Here we collect 7 crystals of two elements and their density, volume per atom and bulk modulus. Every value was calculated with PET-MAD-S 1.6, using UPET.

| crystal | structure | density (g/cm³) | volume per atom (Å³) | bulk modulus (GPa) |
|---|---|---|---|---|
| TaC | rock salt | 14.43 | 11.10 | 255.68 |
| SiC5 | P-3m1 | 3.41 | 7.16 | 343.49 |
| Ru11W | R32 | 13.08 | 13.70 | 261.49 |
| TiAl3 | Cu3Au type | 3.45 | 15.51 | 95.98 |
| Si7Ge5 | Cm | 3.66 | 21.18 | 80.04 |
| Al5Cu | I4/mcm | 3.44 | 15.95 | 92.42 |
| SiGe | NiAs type | 4.71 | 17.74 | 84.10 |

- There is a rough trend that the bulk modulus is lower where the volume per atom is larger.
- Ru11W and TaC go the other way. Although the volume per atom of Ru11W (13.70 Å³) is larger than that of TaC (11.10 Å³), the bulk modulus of Ru11W (261.49 GPa) is higher than that of TaC (255.68 GPa).
- The bulk modulus ranges from 80.04 GPa for Si7Ge5 up to 343.49 GPa for SiC5.